**Calculated formation energy and shear modulus of crystals that contain manganese**

Below are the formation energy and shear modulus of 19 crystals that contain manganese. The values come from MACE-MPA-0 calculations done in MACE 0.3.16, not from measurement.

```
crystal               formation energy (eV/atom)  shear modulus (GPa)
Na2Li4MnCl8 (I4/mmm)                       -1.76                13.15
CaMn2Se4 (spinel)                          -0.77                 6.21
NbMnB4 (Pmmm)                              -0.49               162.57
HfMnSi (P6_3/mmc)                          -0.48                70.06
MnCuS2 (R-3m)                              -0.41                31.61
MnMoN2 (P-6m2)                             -0.34               169.06
MnPtSn (P4_2/mmc)                          -0.29                32.27
MnFeNiPt (Pmmm)                            -0.20                89.63
Mn2Al2GaGe (P4mm)                          -0.20                45.78
Mn6AlAuC2 (P4/mmm)                         -0.14                86.31
Mn2ZnNi3 (P4/mmm)                          -0.13                57.69
Mn3Ni4Pd (Cmmm)                            -0.07                49.11
MnFe4Ni11 (Cm)                             -0.06                94.20
MnCo2Ni3 (C2/m)                            -0.02               100.11
Mn2Fe5 (R-3m)                               0.06                61.93
MnFe2Ni (P3m1)                              0.06                72.96
Mn4Bi3As (P-6m2)                            0.10                26.84
Mn5CdS (P4/mmm)                             0.13                37.60
MnGaFeBi (Pmn2_1)                           0.16                24.08
```

MnGaFeBi has the highest formation energy in the table, 0.16 eV/atom, and Na2Li4MnCl8 the lowest, -1.76 eV/atom. No clear tendency links the shear modulus to the formation energy in this table.

Not every crystal here is known to be makeable. Calculations of this kind cannot show that, and some of these crystals exist only on paper.